Results for crystals of space group Pmmm: formation energy, density and volume per atom

With UPET, the formation energy, density and volume per atom were computed at the PET-OMat-S level for 10 crystals of space group Pmmm, which are collected in the following table. The column for the mean atomic mass is derived from the chemical formula of each crystal.

```
crystal      formation energy (eV/atom)  density (g/cm³)  volume per atom (Å³)  mean atomic mass (u)
CoNiPd2                           0.043            10.39                13.210                 82.62
Ni5Pt                            −0.022            11.55                11.702                 81.42
Al3GaAu2                         −0.117             7.76                19.429                 90.77
Fe2Ni2PdPt3                      −0.181            14.56                13.129                115.09
TiAl                             −0.219             3.73                16.665                 37.42
NbV3Si4                          −0.290             5.40                13.758                 44.76
Hf2TaNbSi4                       −0.346             9.17                16.824                 92.90
Ti2TaRuSi4                       −0.392             6.93                14.674                 61.26
Mg3HgTe2Se2                      −0.697             5.71                24.971                 85.83
HfTa3C4                          −0.753            13.88                11.509                 96.17
```

At the upper end of the range of density lies Fe2Ni2PdPt3 with 14.56 g/cm³. At the lower end lies TiAl with 3.73 g/cm³. The density and the mean atomic mass largely increase together: the higher the mean atomic mass, the higher the density in most cases. Against this tendency, the density of Al3GaAu2 (7.76 g/cm³) is lower than that of Ni5Pt (11.55 g/cm³), even though the mean atomic mass of Al3GaAu2 (90.77 u) is higher than that of Ni5Pt (81.42 u). The volume per atom is 19.429 Å³ for Al3GaAu2 and 11.702 Å³ for Ni5Pt. This difference is large enough to make Al3GaAu2 the less dense crystal despite its heavier atoms. A mean density of 12.17 g/cm³ is obtained for the 3 crystals that contain nickel, compared with 7.51 g/cm³ for the others.